### Calculated formation energy and band gap across crystals of space group P2_1/c

For 10 crystals of space group P2_1/c, the table gives the formation energy and band gap that CP2K yields at the PBE level. The column for mean atomic mass follows directly from each formula and involves no calculation of the crystal.

\begin{tabular}{lrrr}
\hline
crystal & formation energy (eV/atom) & mean atomic mass (u) & band gap (eV) \\
\hline
CaLa2HfO6 & -3.3998 & 59.24 & 4.830 \\
CaLa2ZrO6 & -3.3285 & 50.51 & 4.513 \\
Y2ZrZnO6 & -3.0518 & 43.04 & 2.784 \\
Y2ZrHgO6 & -2.7744 & 56.56 & 2.357 \\
HfGeO4 & -2.4823 & 52.52 & 2.300 \\
Y2ZrCdO6 & -2.9127 & 47.74 & 2.028 \\
TiGeO4 & -2.2163 & 30.75 & 1.409 \\
WO2 & -1.6288 & 71.95 & 0.000 \\
CoSb2 & -0.0617 & 100.82 & 0.000 \\
Ca2ScVO6 & -2.8804 & 27.20 & 0.000 \\
\hline
\end{tabular}

A larger band gap tends to go with a lower formation energy in this set. One exception involves Y2ZrHgO6 and Y2ZrCdO6. The band gap of Y2ZrHgO6 is larger (2.357 eV against 2.028 eV), but its formation energy is higher (-2.7744 eV/atom against -2.9127 eV/atom). Another exception involves HfGeO4 and Ca2ScVO6. Although the band gap of HfGeO4 is larger (2.300 eV against 0.000 eV), the formation energy of HfGeO4 is higher than that of Ca2ScVO6 (-2.4823 eV/atom against -2.8804 eV/atom). The band gap in the series Y2ZrZnO6 2.784 eV, Y2ZrCdO6 2.028 eV, Y2ZrHgO6 2.357 eV rises at some steps and falls at others.